**Computed maximum zone-centre phonon frequency without LO shift, volume per atom and Young's modulus of crystals that contain chlorine**

Below are 11 crystals that contain chlorine with their maximum zone-centre phonon frequency without LO shift, volume per atom and Young's modulus. Each value was calculated in SevenNet with SevenNet-0.

\begin{tabular}{lrrrr}
\hline
crystal & structure & max. phonon at Γ, no LO shift (cm⁻¹) & volume per atom (Å³) & Young's modulus (GPa) \\
\hline
Cs4TiGeCl12 & R-3m & 328.75 & 33.101 & 7 \\
LiAgCl2 & Pmn2\_1 & 325.26 & 24.450 & 16 \\
Cs2Sn2BrCl5 & I4/mmm & 242.23 & 36.663 & 18 \\
Cs2TiPCl & P-6m2 & 253.74 & 37.635 & 18 \\
Na3I2Cl & P-3m1 & 166.62 & 30.533 & 22 \\
Na3BrCl2 & P-6m2 & 209.18 & 24.759 & 25 \\
Pb2ClF3 & R3m & 293.78 & 21.733 & 35 \\
Na2Hf3Cl8 & R-3m & 268.40 & 23.211 & 43 \\
Cd2Ge2N3Cl3 & R3 & 708.92 & 17.368 & 53 \\
Lu4PClO4 & C2/m & 556.06 & 16.553 & 92 \\
Co2As2PCl & P2\_1 & 356.17 & 14.992 & 122 \\
\hline
\end{tabular}

The highest Young's modulus belongs to Co2As2PCl (122 GPa). The lowest Young's modulus belongs to Cs4TiGeCl12 (7 GPa). In most cases, the volume per atom is smaller where the Young's modulus is higher. This is a tendency, not a rule. Compare Cs2TiPCl and Cs4TiGeCl12. Cs2TiPCl has the higher Young's modulus, 18 GPa against 7 GPa. But its volume per atom is larger, 37.635 Å³ against 33.101 Å³.